**Formation energy and band gap for a set of crystals of space group R3m that contain phosphorus**

For 17 crystals of space group R3m that contain phosphorus, the formation energy and band gap were calculated with PBEsol, using ABINIT, and are collected in the table below. Note on the mass column: these values follow from the formulas and are not calculated results.

| crystal | mean atomic mass (u) | formation energy (eV/atom) | band gap (eV) |
|---|---|---|---|
| AlInP2 | 50.9 | -0.37 | 1.26 |
| Ga5As3P2 | 63.5 | -0.34 | 0.81 |
| AlBP2 | 24.9 | -0.21 | 0.35 |
| Ga2SbP | 73.0 | -0.18 | 0.00 |
| B2SbP | 43.6 | 0.12 | 0.28 |
| Al3B2P5 | 25.7 | -0.24 | 0.67 |
| Ga5Sb2P3 | 68.5 | -0.22 | 0.00 |
| In2SbP | 95.6 | -0.08 | 0.00 |
| GaSbP2 | 63.4 | 0.06 | 0.00 |
| Ga4AsP3 | 55.8 | -0.38 | 1.21 |
| In5As4P | 90.5 | -0.19 | 0.00 |
| Al4AsP3 | 34.5 | -0.54 | 1.19 |
| BSbAsP | 59.6 | -0.01 | 0.00 |
| Al2Ga2InP5 | 46.3 | -0.41 | 1.12 |
| Ga5AsP4 | 54.7 | -0.39 | 1.25 |
| Ga5As4P | 67.9 | -0.33 | 0.61 |
| In4AsP3 | 78.4 | -0.20 | 0.19 |

On the whole, the band gap and the formation energy move in opposite directions: where the band gap is larger, the formation energy is mostly lower. Not every pair follows the tendency. B2SbP has the larger band gap (0.28 eV, compared with 0.00 eV for Ga5Sb2P3), yet its formation energy is higher (0.12 eV/atom, compared with -0.22 eV/atom). AlInP2 and Al4AsP3 also go against the tendency. The band gap of AlInP2 is larger, 1.26 eV compared with 1.19 eV, but its formation energy is higher, with -0.37 eV/atom against -0.54 eV/atom for Al4AsP3. A mean band gap of 0.05 eV is found for the 6 crystals that contain antimony, against 0.79 eV for the remaining ones. Along the series Al4AsP3 1.19 eV, Ga4AsP3 1.21 eV, In4AsP3 0.19 eV, where one element moves down its group, the band gap does not change in one direction throughout.